The table below gives the work function and density of states near the Fermi level of 13 films with (100) faces. All values were obtained from PBE calculations carried out in CP2K 2026.2. The geometries were taken from earlier relaxations performed with LDA.

| crystal | crystal structure | film | work function (eV) | DOS within 0.2 eV of the Fermi level (states/eV per atom) |
|---|---|---|---|---|
| Si3Ge2C(100) | I-4m2 | 7.2 Å | 4.8 | 0.223 |
| InAu3(100) | Pmmn | 9.4 Å | 4.9 | 0.396 |
| HfAl3(100) | I4/mmm | 3.9 Å | 4.1 | 0.536 |
| TaNbAsP(100) | Imm2 | 8.3 Å | 4.7 | 0.646 |
| LaPd2As2(100) | I4/mmm | 10.6 Å | 3.8 | 0.380 |
| Nb2MoN3(100) | Cmcm | 13.1 Å | 3.9 | 0.441 |
| CaMoS2Cl(100) | I-4m2 | 5.7 Å | 4.3 | 0.444 |
| MgAl2InSi2(100) | Pmn2_1 | 7.9 Å | 4.1 | 0.417 |
| TaRuO4(100) | Cmmm | 9.6 Å | 4.5 | 0.749 |
| LaGa3Pd(100) | I-4m2 | 8.5 Å | 3.6 | 0.387 |
| WMoSi4(100) | C2/m | 11.7 Å | 4.5 | 0.368 |
| TaAl2Ni(100) | I-4m2 | 9.4 Å | 4.4 | 0.709 |
| TiTaAl4(100) | P2/m | 18.1 Å | 4.3 | 0.428 |

TaRuO4(100) shows the highest density of states near the Fermi level (0.749 states/eV per atom) and Si3Ge2C(100) the lowest (0.223 states/eV per atom). Within this set, the density of states near the Fermi level does not vary with the work function in any systematic way.